Calculated net spin moment per atom and work function of films that contain cobalt

Below, 15 films that contain cobalt are listed together with their net spin moment per atom and work function. All values were obtained from calculations with BLYP in SIESTA 5.4.2. Before the present calculations, all structures had been relaxed using PBEsol.

| crystal | crystal structure | film | net moment per atom (μB) | work function (eV) |
|---|---|---|---|---|
| FeCoPt2(110) | Pmmm | 4.3 Å | 1.48 | 4.657 |
| CoPd(001) | C2/m | 4.4 Å | 1.16 | 4.578 |
| CoCu3(110) | Pmmm | 6.1 Å | 0.36 | 4.511 |
| Fe5Co(010) | Cmmm | 17.9 Å | 2.34 | 4.259 |
| Fe2CoNi(110) | P4/mmm | 4.1 Å | 2.02 | 4.220 |
| MnCoNiPd(110) | Pmm2 | 6.3 Å | 1.62 | 4.211 |
| Co3Rh(311) | Cu3Au type | 4.3 Å | 1.61 | 4.168 |
| CoAg(10-10) | R-3m | 3.9 Å | 0.91 | 4.137 |
| FeCo2NiB2(110) | Fmm2 | 5.4 Å | 0.77 | 4.129 |
| Mn2CoNi(110) | P4/mmm | 8.1 Å | 2.05 | 4.091 |
| FeCoSi(110) | – | 8 Å, Fe at the surface | 1.01 | 4.080 |
| AlFe2Co(110) | P4/mmm | 7.7 Å | 1.51 | 4.024 |
| FeCoNi(100) | I4mm | 6.1 Å | 1.70 | 3.753 |
| MnCoSi(100) | Pnma | 11.2 Å | 1.21 | 3.373 |
| Ti2Co(110) | I4/mmm | 10.4 Å | 0.03 | 3.042 |

With 2.34 μB, the net spin moment per atom of Fe5Co(010) is the largest in the table. That of Ti2Co(110), 0.03 μB, is the smallest. In the present data, the net spin moment per atom and the work function are not related in any evident way.